# Calculated effective electron mass, effective hole mass, minimum direct gap and volume per atom of crystals of three elements

The following table summarizes the effective electron mass, effective hole mass, minimum direct gap and volume per atom calculated for 6 crystals of three elements, where every calculation used r2SCAN+rVV10 in the unnamed code.

```
crystal  structure  electron mass (mₑ)  hole mass (mₑ)  minimum direct gap (eV)  volume per atom (Å³)
GeSnS3      P2_1/c                 1.0           0.690                      1.9                24.427
ScGa3C3   P6_3/mmc                 0.5           0.365                      1.8                11.989
InPO4     I4_1/amd                 0.4           4.617                      4.0                10.901
ZnSn3O4       Amm2                 0.3           0.689                      2.3                17.058
MgSn3O4       Amm2                 0.3           0.769                      2.5                17.077
ScIn3C3   P6_3/mmc                 0.1           0.204                      0.6                15.320
```

Among the crystals in the table, InPO4 has the largest minimum direct gap (4.0 eV), whereas ScIn3C3 has the smallest (0.6 eV). The minimum direct gap and the effective hole mass tend to increase together, so that crystals whose minimum direct gap is larger mostly show a larger effective hole mass. Not all pairs follow the trend. For ZnSn3O4, the minimum direct gap is larger than for GeSnS3 (2.3 eV against 1.9 eV), while the effective hole mass of ZnSn3O4 (0.689 mₑ) is smaller than that of GeSnS3 (0.690 mₑ). A mean minimum direct gap of 2.9 eV is found for the 3 crystals that contain oxygen, against 1.4 eV for the remaining crystals.